## Table of minimum direct gaps for crystals of three elements

Calculations with PBE, performed in FLEUR, yield the minimum direct gaps of the 17 crystals of three elements listed below. The structures used here are those obtained earlier by relaxation with PBE+D3(BJ). No calculation enters the mean atomic mass, which is given by the formula of each crystal.

| crystal | structure | minimum direct gap (eV) | mean atomic mass (u) |
|---|---|---|---|
| Rb5PH2 | P4/mmm | 0.44 | 57.54 |
| Sb2Te2S | R3m | 0.46 | 106.16 |
| Na5PH2 | P4/mmm | 0.50 | 18.49 |
| K5PH2 | P4/mmm | 0.62 | 28.56 |
| MoTeSe | P-6m2 | 0.68 | 100.84 |
| CrMoS4 | P-6m2 | 0.73 | 46.03 |
| Li5PH2 | P4/mmm | 0.73 | 8.46 |
| Mo2Se3S | P2_1/m | 1.11 | 76.81 |
| Mo2TeSe3 | P3m1 | 1.12 | 92.74 |
| WTeSe | R3m | 1.44 | 130.14 |
| W3MoS8 | P-6m2 | 1.50 | 75.33 |
| TlSbO2 | P4mm | 1.63 | 89.53 |
| WTeS | R3m | 1.66 | 114.50 |
| MgSnO2 | P4mm | 1.94 | 43.75 |
| BiClO | P4/nmm | 2.98 | 86.81 |
| MgZnCl4 | P2/m | 4.47 | 38.58 |
| BeBrCl | Ima2 | 5.83 | 41.46 |

With respect to the minimum direct gap, the extremes are BeBrCl at 5.83 eV and Rb5PH2 at 0.44 eV. For the crystals in the table, the minimum direct gap does not follow the mean atomic mass in any evident way. The 3 crystals that contain chlorine have a mean minimum direct gap of 4.43 eV. For the remaining crystals the mean is 1.04 eV.